The table lists 15 point defects in crystals that contain lanthanum with their maximum atomic spin moment and gap between filled and empty levels, calculated with HSE06 in VASP. All structures were taken after a relaxation with r2SCAN.

| crystal | crystal structure | defect | max. spin moment of an atom (μB) | gap between filled and empty levels (eV) |
|---|---|---|---|---|
| Ba2LaTaO6 | R-3 | Mo-doped, cell of 40 atoms | 0.8 | 1.587 |
| La2O3 | P-3m1 | Pb-doped, cell of 45 atoms | 0.2 | 1.284 |
| LaGaS2O | Pbcm | As-doped, cell of 40 atoms | 0.3 | 1.139 |
| LaYH6O6 | P-6 | Li interstitial, cell of 29 atoms | 0.1 | 1.074 |
| LaGaO3 | R-3c | Pb-doped, cell of 40 atoms | 0.3 | 0.972 |
| LaBr3 | P6_3/m | Br vacancy, cell of 23 atoms | 0.2 | 0.969 |
| Ba2LaRuO6 | R-3 | Cl-doped, cell of 30 atoms | 2.2 | 0.429 |
| LaAsO4 | I4_1/a | Ge-doped, cell of 24 atoms | 0.2 | 0.358 |
| LaInCu2O4 | C2/m | Hg-doped, cell of 32 atoms | 0.4 | 0.355 |
| LaYNb2O8 | C2 | 25% Zr | 0.3 | 0.331 |
| LaNbO4 | C2/c | Ca-doped, cell of 24 atoms | 0.2 | 0.189 |
| Ba2LaNbO6 | C2/m | 16.7% Sn | 0.2 | 0.154 |
| LiLa2FeO6 | R-3 | Sr-doped, cell of 40 atoms | 2.7 | 0.000 |
| LaVO4 | I4_1/amd | Ti-doped, cell of 36 atoms | 0.2 | 0.000 |
| LaYP2O8 | I-4m2 | 25% Ge | 0.2 | 0.000 |

Sorting the crystals by maximum atomic spin moment gives no clear pattern in their gap between filled and empty levels.